# Table of calculated density of states near the Fermi level, elastic constant C13 and elastic constant C44: crystals of space group I4/mmm

Using the unnamed code with PBEsol, we calculated the density of states near the Fermi level, elastic constant C13 and elastic constant C44 of 13 crystals of space group I4/mmm. The table summarizes the values.

| crystal | DOS within 0.2 eV of the Fermi level (states/eV per atom) | C13 (GPa) | C44 (GPa) |
|---|---|---|---|
| Th2BiN2 | 0.168 | 42 | 26 |
| ScCu2 | 0.381 | 89 | 56 |
| ZrCr2N3 | 0.488 | 104 | 119 |
| Nb2Si2C3 | 0.493 | 105 | 67 |
| Al3Mo2 | 0.551 | 114 | 100 |
| ZrHf2TiN4 | 0.356 | 115 | 131 |
| Ti2NbCN2 | 0.344 | 115 | 168 |
| Al3Fe2 | 0.907 | 115 | 142 |
| TiNb2CN2 | 0.379 | 124 | 125 |
| Ti3C2N | 0.263 | 128 | 199 |
| NiIr2Si6 | 0.267 | 174 | 63 |
| TaNb2W5 | 0.448 | 183 | 100 |
| V4W3 | 0.979 | 185 | 21 |

The density of states near the Fermi level does not follow the elastic constant C44 in any clear way across this set. Taking the 6 crystals that contain nitrogen as one group, their mean density of states near the Fermi level is 0.333 states/eV per atom. The remaining crystals have a mean of 0.575 states/eV per atom.